### Table of formation energy, density and mean nearest-neighbour distance for crystals that contain carbon

For 17 crystals that contain carbon I computed the formation energy, density and mean nearest-neighbour distance using r2SCAN+rVV10 as implemented in VASP 6.6.1. The values are collected below.

```
crystal      structure  formation energy (eV/atom)  density (g/cm³)  mean nearest-neighbour distance (Å)
SiPbC2           P-6m2                       1.527             5.92                               1.9944
Si2GeC           P-6m2                       1.258             2.81                               2.0754
Ge2Sn3Pb3C4       P3m1                       0.935             7.59                               2.2908
Si5C7             Amm2                       0.832             2.33                               1.6054
GeC           P6_3/mmc                       0.804             4.33                               1.8558
SnC             P6_3mc                       0.668             6.76                               2.1839
SiPbTeC            R3m                       0.580             5.84                               2.1332
Ge2Sn3C          I-4m2                       0.448             5.95                               2.4568
SiSnC             P3m1                       0.448             5.08                               2.1105
SiC               Imm2                       0.171             2.96                               1.7505
HfSi4Ge2C3        Imm2                       0.081             5.39                               2.0124
Cr2GeC        P6_3/mmc                       0.025             7.18                               2.1190
Cr2AlC        P6_3/mmc                      −0.092             5.48                               2.1212
TiSiC2            P3m1                      −0.243             3.57                               1.9142
Ge2CO2           I-4m2                      −0.797             5.32                               1.8430
Ti2Se2C         I4/mmm                      −0.831             4.52                               2.2898
Ti3GeC2       P6_3/mmc                      −1.012             5.44                               2.2134
```

- There is a tendency for the density to be higher in crystals whose mean nearest-neighbour distance is larger, but it does not hold for every pair.
- Compare Ti2Se2C with SiPbC2: the first has the larger mean nearest-neighbour distance (2.2898 Å against 1.9944 Å) and still the lower density (4.52 g/cm³ against 5.92 g/cm³).
- Ge2Sn3C has the largest mean nearest-neighbour distance in the table, 2.4568 Å, and Si5C7 the smallest, 1.6054 Å.